## Table of defect formation energy and maximum gap near the Fermi level for point defects in crystals that contain arsenic

The table below covers 13 point defects in crystals that contain arsenic. Its columns give the defect formation energy and maximum gap near the Fermi level. None of these values was measured. They come from PBEsol calculations in ABINIT 10.8.3.

| crystal | crystal structure | defect | defect formation energy (eV) | max. gap near the Fermi level (eV) |
|---|---|---|---|---|
| Ga3B4As7 | R3m | Ga-on-B antisite (site 3 of 4), cell of 42 atoms | -0.886 | 0.262 |
| Ga2AsP | R3m | As vacancy, cell of 27 atoms | 3.055 | 0.956 |
| Ga3AsP2 | Imm2 | Ga-on-As antisite, cell of 30 atoms | 2.268 | 0.863 |
| Ga3InAsP3 | Cm | Ga vacancy (site 3 of 3), cell of 31 atoms | 4.037 | 0.981 |
| Al6GaAs6P | Cm | P-on-As antisite (site 6 of 6), cell of 28 atoms | -0.196 | 1.306 |
| Al4SbAs2P | Pm | Al vacancy (next to 3 As and 1 Sb), cell of 31 atoms | 2.791 | 0.361 |
| AlGa3AsP3 | R3m | P-on-As antisite, cell of 32 atoms | -0.264 | 1.279 |
| Al2GaAs2P | P3m1 | Ga-on-Al antisite (next to 1 As and 3 P), cell of 24 atoms | 0.343 | 1.169 |
| Ga3InAs2P2 | Pm | Ga-on-In antisite (next to 4 As), cell of 32 atoms | -0.386 | 0.516 |
| GaBAsP | R3m | P vacancy, −1.2% biaxial strain in the (0001) plane, cell of 27 atoms | 1.752 | 0.625 |
| Ag3AsS3 | R3c | As vacancy, cell of 27 atoms | 1.660 | 0.906 |
| Al3In2As3P2 | R3m | P-on-As antisite (site 2 of 3), cell of 30 atoms | -0.132 | 0.868 |
| Ga5As4P | R3m | Ga vacancy (site 4 of 5), cell of 29 atoms | 3.144 | 0.260 |

Sort the crystals by the defect formation energy, and the maximum gap near the Fermi level shows no clear pattern. The mean maximum gap near the Fermi level is 0.997 eV for the 5 crystals that contain aluminium. It is 0.671 eV for all the others. The largest maximum gap near the Fermi level belongs to the P-on-As antisite in Al6GaAs6P (1.306 eV). The smallest maximum gap near the Fermi level belongs to the Ga vacancy in Ga5As4P (0.260 eV). The defects are neutral. Their energies are for atoms exchanged with the pure elements.